Below are 10 crystals that contain nickel. Their density, shear modulus, maximum zone-centre phonon frequency without LO shift and bulk modulus were calculated using MACE-MPA-0 as implemented in MACE 0.3.16.

```
crystal        structure  density (g/cm³)  shear modulus (GPa)  max. phonon at Γ, no LO shift (cm⁻¹)  bulk modulus (GPa)
In2Ni2CuAg          Amm2            7.992                26.34                                   225                84.2
NiRh2              P-3m1           11.016               120.56                                   248               248.7
NiCu2Pt              R3m           12.230                69.67                                   251               176.9
CoNi3B2               C2            8.095               102.25                                   501               245.7
Zr2NiPt           P2_1/m            9.944                41.55                                   181               134.0
Ti2Al6Co2NiCu       Pmm2            5.053                64.72                                   379               147.2
BeAl2Ni3            Cmmm            5.969                77.28                                   448               173.5
Fe3CoNi2B6          Amm2            7.236               135.58                                   717               243.6
NiAsP             Pca2_1            6.127                55.03                                   329               132.7
MnFeCo2Ni4          Pmm2            8.498                93.59                                   264               181.9
```

In most cases a crystal with a higher bulk modulus also has a higher shear modulus. Compare NiRh2 and Fe3CoNi2B6: 248.7 GPa against 243.6 GPa for the bulk modulus, but 120.56 GPa against 135.58 GPa for the shear modulus, so the shear modulus of NiRh2 is lower despite its higher bulk modulus. NiRh2 has the highest bulk modulus in the table (248.7 GPa), and In2Ni2CuAg the lowest bulk modulus (84.2 GPa). The mean bulk modulus is 136.1 GPa for the 3 crystals that contain copper and 194.3 GPa for the others. Calculations of this kind do not show whether all of these crystals can be made, and some exist only on paper.